Table of volume per atom and bulk modulus for crystals of two elements

Volume per atom and bulk modulus of 14 crystals of two elements, from PBEsol calculations in VASP.

| crystal | structure | volume per atom (Å³) | bulk modulus (GPa) |
|---|---|---|---|
| AuPt7 | Fm-3m | 15.2 | 274 |
| TaMo2 | Cmcm | 16.0 | 260 |
| Fe3Ge | Cu3Au type | 11.5 | 211 |
| Al2W | Cmmm | 15.0 | 157 |
| PbO2 | Pa-3 | 13.0 | 151 |
| TaAg3 | Cu3Au type | 17.1 | 146 |
| Si3C | P-4m2 | 14.6 | 128 |
| NiF2 | P4_2/mnm | 10.9 | 128 |
| AlP | NiAs type | 15.9 | 110 |
| HfS2 | Pca2_1 | 19.0 | 101 |
| PtPb4 | Ccce | 27.0 | 53 |
| Li3Bi | Fm-3m | 18.3 | 30 |
| BaPb | Cmcm | 40.3 | 28 |
| SiS2 | P4_12_12 | 21.4 | 26 |

BaPb has the largest volume per atom (40.3 Å³), and NiF2 has the smallest volume per atom (10.9 Å³). Mostly, a crystal with a larger volume per atom has a lower bulk modulus. For TaMo2 the volume per atom is larger than for NiF2 (16.0 Å³, 10.9 Å³), but the bulk modulus is higher (260 GPa, 128 GPa). AuPt7 and PbO2 are a further exception: AuPt7 has the larger volume per atom (15.2 Å³ against 13.0 Å³), yet its bulk modulus is higher (274 GPa against 151 GPa). Despite close volume per atom values of 15.2 Å³ and 15.0 Å³, AuPt7 and Al2W differ clearly in bulk modulus: 274 GPa and 157 GPa.